Poisson's ratio, bulk modulus and mean nearest-neighbour distance of crystals that contain cobalt: calculated values

For 11 crystals that contain cobalt, the Poisson's ratio, bulk modulus and mean nearest-neighbour distance were calculated with CHGNet 0.3.0 using the chgnet package, and the values are given below.

| crystal | Poisson's ratio | bulk modulus (GPa) | mean nearest-neighbour distance (Å) |
|---|---|---|---|
| Ti2CoNiO6 (R3) | 0.348 | 128.76 | 1.92 |
| CaCdCo4O8 (F-43m) | 0.386 | 87.05 | 1.99 |
| CdCo4HgO8 (F-43m) | 0.393 | 75.80 | 1.99 |
| ZrTiCoNiO6 (R3) | 0.349 | 116.96 | 1.99 |
| MgCdCo4O6 (Cm) | 0.390 | 87.52 | 2.01 |
| MgCoF4 (Cmmm) | 0.321 | 68.13 | 2.02 |
| CoNiF4 (Cmmm) | 0.353 | 68.44 | 2.03 |
| CoCuRh4O8 (F-43m) | 0.391 | 120.34 | 2.03 |
| Ca6Ti2CoNiO12 (R32) | 0.303 | 104.11 | 2.09 |
| Sr3CoIrO6 (R-3c) | 0.349 | 89.52 | 2.18 |
| HfCo2 (cubic Laves) | 0.407 | 168.79 | 2.57 |

The Poisson's ratio does not follow the bulk modulus in any clear way here. The highest bulk modulus in the table is found for HfCo2 (168.79 GPa), the lowest for MgCoF4 (68.13 GPa).